**Crystals of space group P-6m2: transverse speed of sound and volume per atom**

In the following table, 15 crystals of space group P-6m2 are compared by their transverse speed of sound and volume per atom. These values come from calculations with SevenNet-0 in SevenNet.

```
crystal,transverse speed of sound (km/s),volume per atom (Å³)
Y2ScAlO6,3.87,13.0
ZrHfN2,3.20,12.0
Ta2VN3,3.17,10.5
TaNb5N6,3.08,10.9
La2ScGaO6,2.93,14.9
TaW2N3,2.46,10.6
Co3Ni5Ru2,2.36,11.6
Co3Cu,2.34,11.1
HfNbMoC,2.02,15.7
Zn2PBr,1.95,22.7
Co3Ag5Ru2,1.93,15.2
Ti6AlSn,1.77,17.4
Ir3Ru7,1.66,14.2
Cs2TiPCl,1.42,37.6
NaCuHg,1.17,21.4
```

The transverse speed of sound and the volume per atom tend to move in opposite directions, so a higher transverse speed of sound usually comes with a smaller volume per atom. Y2ScAlO6 and TaW2N3 go against this tendency. Y2ScAlO6 has the higher transverse speed of sound of the two (3.87 km/s against 2.46 km/s), but its volume per atom (13.0 Å³) is larger than that of TaW2N3 (10.6 Å³).